## Crystals that contain vanadium: calculated volume per atom, formation energy and density

For 12 crystals that contain vanadium, the table shows the volume per atom, formation energy and density. These were obtained from PBEsol calculations in Quantum ESPRESSO. The mean atomic mass follows directly from the formula. No calculation is needed for it. These calculations do not show whether all of these crystals can be made. Some exist only on paper.

```
crystal      structure  volume per atom (Å³)  formation energy (eV/atom)  density (g/cm³)  mean atomic mass (u)
TiVO4               Pc                 10.05                      -2.772              4.5                 27.13
ZrTiV4Si12          P2                 13.31                      -0.581              4.7                 37.77
VO2             rutile                  9.58                      -2.457              4.8                 27.65
Zr2TiVSi4         Pmm2                 15.83                      -0.582              5.2                 49.20
Ti2TaVSi8         C222                 13.55                      -0.621              5.6                 46.03
ZrVB4             Immm                  8.96                      -0.838              5.7                 30.90
Sc2V2NiCu       P4/mmm                 14.98                       0.021              5.8                 52.34
VTl3SeS3           R3m                 26.25                      -0.566              6.6                104.90
Hf3V3Al6C10      P-3m1                 10.80                      -0.389              6.8                 44.10
V3InN4           Pm-3m                  9.70                      -0.516              6.9                 40.46
TiV2W          Heusler                 14.31                      -0.007              9.7                 83.40
Ta2VC2            R-3m                 11.67                      -0.602             12.4                 87.37
```

Crystals with a larger volume per atom mostly have a higher mean atomic mass as well. There are exceptions. Zr2TiVSi4 does not fit the pattern when set beside Ta2VC2. Its volume per atom is larger (15.83 Å³ against 11.67 Å³). Its mean atomic mass is lower (49.20 u against 87.37 u). The volume per atom of VTl3SeS3 is 26.25 Å³, the largest in the table. The volume per atom of ZrVB4 is 8.96 Å³, the smallest.